Computed values of band gap and surface energy for films that contain lead

For 11 films that contain lead, the band gap and surface energy were calculated with r2SCAN, using VASP. The results are given in the table below.

| crystal | crystal structure | film | band gap (eV) | surface energy (J/m²) |
|---|---|---|---|---|
| TlPbI3(110) | Cmcm | 13.1 Å | 2.688 | 0.176 |
| SnPb4Te2S3(010) | I4mm | 9.3 Å | 0.559 | 0.179 |
| CdSnPbTe3(11-20) | P3m1 | 8.8 Å | 0.780 | 0.180 |
| Pb2SeS(100) | P4/nmm | 8.5 Å | 1.430 | 0.267 |
| MgPbS2(010) | Pmmn | 8.5 Å | 1.617 | 0.268 |
| PbTe(11-20) | NiAs type | 13.5 Å | 0.806 | 0.299 |
| SnPb4Te3S2(11-20) | R-3m | 6.6 Å | 0.000 | 0.452 |
| SnPb2Se3(100) | Immm | 6.4 Å | 0.000 | 0.536 |
| CdPb2S3(100) | Immm | 6.0 Å | 0.000 | 0.748 |
| RhPb(10-10) | P6/mmm | 6.5 Å | 0.000 | 1.150 |
| Y2Pd2Pb(100) | P4/mbm | 7.7 Å | 0.000 | 1.239 |

On the whole, a larger band gap goes together with a lower surface energy in this table. An exception is found in MgPbS2(010) and SnPb4Te2S3(010): although the band gap of MgPbS2(010) is larger (1.617 eV against 0.559 eV), its surface energy is higher than that of SnPb4Te2S3(010) (0.268 J/m² against 0.179 J/m²).

Among the crystals listed, 4 contain tellurium. Their mean surface energy is 0.277 J/m², compared with 0.626 J/m² for the rest. The highest surface energy in the table belongs to Y2Pd2Pb(100), at 1.239 J/m², and the lowest to TlPbI3(110), at 0.176 J/m².